# Crystals that contain molybdenum, with density and volume per atom

Given below are density and volume per atom of 16 crystals that contain molybdenum, as calculated with PET-OMat-S using UPET. The mean atomic mass is not a calculated result. It follows from the formula.

```
crystal   structure  density (g/cm³)  mean atomic mass (u)  volume per atom (Å³)
W2Mo         I4/mmm            16.00                154.54                16.042
IrMo           Pmma            16.00                144.09                14.957
W2Mo      CdI2 type            16.00                154.54                16.044
W2Mo           Fmmm            15.99                154.54                16.048
IrMo3         Pm-3n            12.88                120.02                15.469
OsMo3         Pm-3n            12.80                119.52                15.499
Ni2WMo         Pmm2            12.47                 99.29                13.222
Ru3Mo      P6_3/mmc            11.64                 99.79                14.232
WMo2N3        P-6m2            11.29                 69.63                10.242
CrMo           Cmmm             8.89                 73.97                13.819
Mo5B6          Cmmm             8.27                 49.51                 9.940
TiMo3CN3       P3m1             7.97                 48.72                10.153
IrMo3O8         R-3             7.83                 50.67                10.739
RuMoSi2        Pmm2             7.44                 63.30                14.124
WMoO6        P4/nmm             5.45                 46.97                14.320
MoSe2O9        Cmmm             4.10                 33.16                13.440
```

A tendency is seen: as the mean atomic mass rises, the volume per atom mostly rises with it. Against this trend, the volume per atom of Ni2WMo (13.222 Å³) is smaller than that of WMoO6 (14.320 Å³), even though the mean atomic mass of Ni2WMo (99.29 u) is higher than that of WMoO6 (46.97 u). Of all entries, W2Mo (Fmmm) has the largest volume per atom (16.048 Å³) and Mo5B6 the smallest (9.940 Å³).